The values of minimum direct gap, ionisation energy and electron affinity shown here for 6 films that contain cadmium were obtained from calculations with PBE0@PBE, run in GPAW 26.7.0. Structural relaxation was carried out in advance with PBE, and the values were calculated for those structures.

| crystal | crystal structure | film | minimum direct gap (eV) | ionisation energy (eV) | electron affinity (eV) |
|---|---|---|---|---|---|
| ZnCdSeS(11-20) | P3m1 | 8.2 Å | 3.52 | 7.07 | 3.548 |
| CdS(10-10) | wurtzite | 18.1 Å | 2.88 | 6.99 | 4.117 |
| Zn2CdSe3(010) | Imm2 | 18.7 Å | 2.69 | 6.71 | 4.021 |
| Cd2TeSe(11-20) | P3m1 | 6.8 Å | 3.05 | 6.49 | 3.443 |
| Mg3CdO4(010) | C2/m | 7.7 Å | 2.99 | 6.19 | 3.193 |
| CdSn2O3(100) | C2/m | 13.7 Å | 2.69 | 5.04 | 2.356 |

The electron affinity ranges from 2.356 eV for CdSn2O3(100) to 4.117 eV for CdS(10-10). As a rule, though not without exceptions, the electron affinity is larger for crystals whose ionisation energy is higher. The tendency does not hold for ZnCdSeS(11-20) and CdS(10-10). Although the ionisation energy of ZnCdSeS(11-20) is higher (7.07 eV compared with 6.99 eV), its electron affinity of 3.548 eV is smaller than the 4.117 eV of CdS(10-10).